This table gives calculated minimum direct gaps for 11 crystals that contain oxygen. The method is TPSS, and the calculations were done in VASP. The structures were relaxed with a different method, r2SCAN, before these calculations. The mean atomic mass is not a calculated result. It follows from the chemical formula.

<table>
<tr><th>crystal</th><th>structure</th><th>minimum direct gap (eV)</th><th>mean atomic mass (u)</th></tr>
<tr><td>ZrHf2O6</td><td>P-3m1</td><td>3.802</td><td>60</td></tr>
<tr><td>LuSc2BiO6</td><td>P4/mmm</td><td>1.837</td><td>57</td></tr>
<tr><td>HfAl2PbO6</td><td>R32</td><td>3.238</td><td>54</td></tr>
<tr><td>W3MoO12</td><td>P4mm</td><td>0.181</td><td>52</td></tr>
<tr><td>ZnCdO2</td><td>Cmmm</td><td>0.154</td><td>52</td></tr>
<tr><td>HfSiO4</td><td>R-3m</td><td>1.840</td><td>45</td></tr>
<tr><td>TaVO5</td><td>Pmc2_1</td><td>1.958</td><td>45</td></tr>
<tr><td>TaVO5</td><td>P2_1/m</td><td>1.826</td><td>45</td></tr>
<tr><td>Ba2SrTi3O9</td><td>Cm</td><td>2.462</td><td>43</td></tr>
<tr><td>GeSnO4</td><td>Cmmm</td><td>1.243</td><td>43</td></tr>
<tr><td>TiO2</td><td>I4_1/amd</td><td>2.542</td><td>27</td></tr>
</table>

Among these crystals, ZrHf2O6 has the largest minimum direct gap (3.802 eV) and ZnCdO2 the smallest minimum direct gap (0.154 eV). The mean atomic mass does not follow the minimum direct gap in any consistent way here.